## Maximum gap near the Fermi level and distance to the site's neighbours of point defects in crystals that contain zirconium

This file holds maximum gap near the Fermi level and distance to the site's neighbours for 13 point defects in crystals that contain zirconium. The values come from PBE calculations run in Quantum ESPRESSO.

```
crystal,crystal structure,defect,max. gap near the Fermi level (eV),mean distance to neighbours (Å)
ZrHfSi2O8,I-4m2,"In-doped, cell of 48 atoms",4.403,1.9847
ZrHfO4,P-4m2,12.5% Y,4.306,2.2427
ZrO2,P2_1/c,"S-doped, cell of 24 atoms",3.224,2.5838
SrZrO3,cubic perovskite,4.17% N,2.747,2.0822
BaZrO3,Cmmm,"16.7% Nb, +1.2% biaxial strain in the (110) plane",2.746,2.0609
ZrTiPb2O6,P4mm,8.33% Cl,2.653,2.5637
BaZr2PbO6,Pmm2,8.33% F,2.572,2.2369
Ba2ZrTiO6,Fm-3m,"Sc-doped, cell of 40 atoms",2.355,2.0982
ZrCd2O4,spinel,"Cl-doped, cell of 28 atoms",1.688,2.7180
Ba2ZrHfO6,Fm-3m,25% V,1.518,2.0262
ZrTiO4,Pmc2_1,"N-doped, cell of 24 atoms",1.494,2.0423
ZrPI,–,"25% Te, sheet",1.138,2.9937
Zr3Ge3N8,R3,"O-doped, cell of 28 atoms",0.672,2.0794
```

- Knowing the distance to the site's neighbours of a crystal here does not help predict its maximum gap near the Fermi level.
- BaZrO3 with 16.7% Nb and O-doped Zr3Ge3N8 are close in distance to the site's neighbours, with 2.0609 Å and 2.0794 Å. Still, their values of maximum gap near the Fermi level are far apart, 2.746 eV and 0.672 eV.
- Among these crystals, the distance to the site's neighbours of ZrPI with 25% Te is largest, at 2.9937 Å. The distance to the site's neighbours of In-doped ZrHfSi2O8 is smallest, at 1.9847 Å.